Poisson's ratio and formation energy of crystals of space group P-6m2

For 14 crystals of space group P-6m2 we calculated the Poisson's ratio and formation energy with MACE-MPA-0 in MACE 0.3.16, and the table collects those values.

\begin{tabular}{lrr}
\hline
crystal & Poisson's ratio & formation energy (eV/atom) \\
\hline
NbCo6Mo & 0.30 & -0.090 \\
MnFe7 & 0.31 & 0.082 \\
CoCu3 & 0.34 & 0.084 \\
TiTaSi2 & 0.37 & -0.341 \\
Mn2CdTe3 & 0.36 & -0.193 \\
Th2Au3Pt & 0.46 & -0.792 \\
Sc5InN6 & 0.30 & -1.524 \\
ThLuAl6 & 0.32 & -0.378 \\
YMn6Ge4Sn2 & 0.18 & -0.224 \\
CaZnCu4 & 0.30 & -0.154 \\
YSc2BiO6 & 0.32 & -3.074 \\
Zr5Hf3N8 & 0.25 & -1.732 \\
Y2Te2Se & 0.33 & -1.408 \\
Ni2SnBi & 0.29 & -0.116 \\
\hline
\end{tabular}

If you try to match formation energy against Poisson's ratio, nothing systematic comes out here. For Poisson's ratio, the two ends are Th2Au3Pt at 0.46 and YMn6Ge4Sn2 at 0.18.